For 11 crystals of space group P-6m2, we calculated the density and volume per atom with LDA in VASP, and the results are collected in the table below. Unlike the other columns, the mean atomic mass is obtained from the formula rather than from the calculations.

```
crystal  density (g/cm³)  volume per atom (Å³)  mean atomic mass (u)
TiBeB                4.0                   9.3                  22.6
OsTc3               14.5                  13.8                 120.3
LuMnIn               9.6                  19.9                 114.9
LiMg5                1.7                  20.9                  21.4
SrAlSi               3.4                  23.4                  47.6
MoTe2                7.9                  24.6                 117.0
CaMg3                1.9                  25.4                  28.2
BaAlSi               4.0                  26.4                  64.1
In2Bi                8.9                  27.2                 146.2
SrMg3                2.4                  27.8                  40.1
InSe                 5.8                  27.9                  96.9
```

The density ranges from 1.7 g/cm³ for LiMg5 to 14.5 g/cm³ for OsTc3. With few exceptions, the mean atomic mass is higher where the density is higher. Exceptions do occur. TiBeB has a higher density than SrMg3 (4.0 g/cm³ against 2.4 g/cm³), yet its mean atomic mass is lower (22.6 u against 40.1 u). SrMg3 is less dense than TiBeB even though its atoms are heavier on average. The reason is the volume per atom, 27.8 Å³ for SrMg3 against 9.3 Å³ for TiBeB, which enters the density as the divisor of the mean atomic mass.